### Crystals of four elements: density of states near the Fermi level and mean nearest-neighbour distance from calculations

What you see in the table are the density of states near the Fermi level and mean nearest-neighbour distance of 10 crystals of four elements, calculated with PBEsol using VASP 6.6.1.

| crystal | structure | DOS within 0.2 eV of the Fermi level (states/eV per atom) | mean nearest-neighbour distance (Å) |
|---|---|---|---|
| NiPdPtRu | Pmmm | 1.51 | 2.6602 |
| MgV3Cu3Pd | P4mm | 0.60 | 2.5701 |
| TaWMoN3 | P-6 | 0.58 | 2.0552 |
| TaNbWC3 | P3m1 | 0.39 | 2.1951 |
| Sc2Hf3C4N | R3m | 0.27 | 2.2799 |
| Ni3RuSi2Ge2 | Pm | 0.25 | 2.3350 |
| CoNiIrSi6 | P3m1 | 0.23 | 2.3164 |
| ScSbTe2S | Cm | 0.22 | 2.7447 |
| Mg3Sn2As2O2 | I4/mmm | 0.05 | 2.4430 |
| AlInBSb3 | Cm | 0.05 | 2.4424 |

The density of states near the Fermi level and the mean nearest-neighbour distance seem unrelated for these crystals, at least in any way the table makes clear.